**Table of volume per atom and bulk modulus for crystals that contain selenium**

For 8 crystals that contain selenium, volume per atom and bulk modulus were calculated with PBE in GPAW 26.7.0 and are tabulated below. The mean atomic mass is taken from the formula rather than computed.

| crystal | volume per atom (Å³) | mean atomic mass (u) | bulk modulus (GPa) |
|---|---|---|---|
| LaSe (rock salt) | 28.44 | 108.9 | 69.71 |
| Pb2SeS (P4/mmm) | 28.52 | 131.4 | 48.43 |
| Zn2TeSe (R3m) | 26.40 | 84.3 | 49.70 |
| ZnHg2SeS2 (P3m1) | 25.75 | 101.6 | 51.07 |
| Hg4TeSe3 (P-43m) | 32.26 | 145.9 | 40.38 |
| CdSe (P6_3/mmc) | 28.19 | 95.7 | 46.99 |
| CsRbLu2Se4 (C2/m) | 31.01 | 110.5 | 36.28 |
| Hf2Si2SeS (P4mm) | 17.63 | 87.4 | 111.07 |

Hf2Si2SeS shows the highest bulk modulus here (111.07 GPa), while CsRbLu2Se4 shows the lowest (36.28 GPa). Where the volume per atom is larger, the bulk modulus is usually lower. An exception: LaSe has the larger volume per atom (28.44 Å³ against 26.40 Å³ for Zn2TeSe) but a higher bulk modulus (69.71 GPa against 49.70 GPa). Crystals that contain sulfur (3 in all) average 70.19 GPa in bulk modulus, against 48.61 GPa for the remaining ones.